For 12 films with (11-20) faces we compute the ionisation energy, band gap and electron affinity with PBEsol+D3, using GPAW 26.7.0, and collect the results in the table below. The crystal structures used here come from an earlier relaxation with r2SCAN.

```
crystal            crystal structure   film  ionisation energy (eV)  band gap (eV)  electron affinity (eV)
MgSe(11-20)                 wurtzite  6.3 Å                    6.05           2.78                    3.27
ZnHgTeSe(11-20)                  R3m  4.3 Å                    5.42           1.93                    3.49
MgCd2Te2Se(11-20)               P3m1  6.7 Å                    5.51           1.82                    3.69
InAlSb2(11-20)                   R3m  9.0 Å                    4.67           0.87                    3.80
MgBeHgS3(11-20)                 P3m1  7.7 Å                    5.85           1.94                    3.91
AlP(11-20)                  wurtzite  9.7 Å                    5.78           1.86                    3.92
NaInSe2(11-20)                  R-3m  9.9 Å                    4.95           0.98                    3.97
Al2InBP4(11-20)                 P3m1  7.5 Å                    5.30           1.31                    3.99
Al2GaAs3(11-20)                 P3m1  8.0 Å                    5.17           1.12                    4.06
Al2GaN3(11-20)                 P-3m1  8.7 Å                    4.70           0.58                    4.12
GaInP2(11-20)                   P3m1  6.0 Å                    5.57           1.10                    4.47
GaInS3(11-20)                    R3c  6.4 Å                    6.07           1.12                    4.95
```

The band gap spans a range from 0.58 eV for Al2GaN3(11-20) to 2.78 eV for MgSe(11-20). On the whole, the band gap grows with the ionisation energy, although the trend admits exceptions. One exception concerns GaInS3(11-20) and ZnHgTeSe(11-20): GaInS3(11-20) has the higher ionisation energy, 6.07 eV compared with 5.42 eV, but its band gap, 1.12 eV, is smaller than the 1.93 eV of ZnHgTeSe(11-20). Consider MgSe(11-20) and GaInS3(11-20). Their ionisation energy nearly coincides at 6.05 eV and 6.07 eV, while the band gap takes the distinct values 2.78 eV and 1.12 eV. For the 3 crystals that contain magnesium, the band gap averages 2.18 eV. The remaining crystals average 1.21 eV.